Each row of the table belongs to one of 10 crystals that contain nitrogen and shows its volume per atom, density and minimum optical phonon frequency, as SevenNet 0.13.0 calculates them with SevenNet-0.

```
crystal,structure,volume per atom (Å³),density (g/cm³),min. optical phonon at Γ (cm⁻¹)
LiScN2O7,C2,10.157,2.85,-442.40
Al2PN,R-3m,11.718,3.51,107.96
ZnGeN2,R3m,11.947,5.77,128.17
Zr2NO,R-3m,12.272,7.19,128.11
VMo2N3,P-3m1,9.708,8.12,69.56
Zr2HfN3,P-3m1,12.101,9.22,96.30
ZrHfNb2N4,P2/m,11.478,9.25,-165.19
Hf2Ti2MoN5,R3m,10.532,9.76,58.61
HfTa2Nb2N5,I4mm,11.137,11.87,50.54
WMoN2,Pmm2,10.412,12.27,75.83
```

The minimum optical phonon frequency and the volume per atom tend to rise together: a higher minimum optical phonon frequency usually comes with a larger volume per atom. VMo2N3 runs against this tendency: its minimum optical phonon frequency is higher than that of ZrHfNb2N4 (69.56 cm⁻¹ against -165.19 cm⁻¹), yet its volume per atom is smaller (9.708 Å³ against 11.478 Å³). The comparison of WMoN2 with HfTa2Nb2N5 shows the same kind of departure. With 75.83 cm⁻¹ against 50.54 cm⁻¹, WMoN2 has the higher minimum optical phonon frequency, but its volume per atom of 10.412 Å³ is smaller than that of HfTa2Nb2N5, which is 11.137 Å³. The minimum optical phonon frequency ranges from -442.40 cm⁻¹ for LiScN2O7 to 128.17 cm⁻¹ for ZnGeN2. A negative value among the phonon frequencies signals an imaginary frequency. It follows that this form of the structure is not stable. Some of these crystals exist only on paper, and calculations like these cannot show whether all of them can be made.